### Ionisation energy, electron affinity and minimum direct gap across films that contain germanium

Using GPAW at the r2SCAN level, we have calculated the ionisation energy, electron affinity and minimum direct gap of 12 films that contain germanium, and the table below sets them side by side.

```
crystal            crystal structure              film  ionisation energy (eV)  electron affinity (eV)  minimum direct gap (eV)
GeSnO4(100)                    I-4m2             3.9 Å                   7.974                    5.10                     2.96
TiGeO4(010)                     Cmmm             9.6 Å                   7.768                    6.61                     1.15
Si3Ge(110)                      Cmcm  19.0 Å, H-capped                   4.748                    3.81                     1.07
GeSnSb2Te5(010)                   Cm             6.2 Å                   4.641                    3.69                     0.99
SiGeO4(001)                   P2_1/c             4.7 Å                   8.473                    3.39                     5.09
Ge2Sn(100)                      C2/m  18.9 Å, H-capped                   4.352                    4.12                     0.25
SiGe3(010)                      Imm2   6.5 Å, H-capped                   4.666                    3.54                     1.17
SiGe(100)                       Ama2   3.9 Å, H-capped                   5.151                    2.78                     2.37
Si2Ge(010)                      Imm2  11.7 Å, H-capped                   4.673                    3.49                     1.18
SiGe2(101)                  I4_1/amd   7.7 Å, H-capped                   4.690                    3.18                     1.60
GeSn2Te2Se(11-20)               P3m1             6.4 Å                   4.872                    4.17                     1.04
Ge3Sn(10-10)                   P-3m1   7.2 Å, H-capped                   4.536                    3.69                     0.86
```

The table suggests that the minimum direct gap generally follows the ionisation energy: crystals whose ionisation energy is higher mostly have a minimum direct gap that is larger too. TiGeO4(010) is one case that doesn't fit. Its ionisation energy of 7.768 eV is higher than the 4.690 eV of SiGe2(101). Its minimum direct gap of 1.15 eV is smaller than the 1.60 eV of SiGe2(101).

We see the same kind of departure in GeSn2Te2Se(11-20) and SiGe3(010). Of the two, GeSn2Te2Se(11-20) has the higher ionisation energy, with 4.872 eV against 4.666 eV for SiGe3(010), and yet the minimum direct gap of GeSn2Te2Se(11-20), 1.04 eV, is smaller than that of SiGe3(010), 1.17 eV. Of the crystals in the table, SiGeO4(001) has the largest minimum direct gap, 5.09 eV, and Ge2Sn(100) the smallest, 0.25 eV.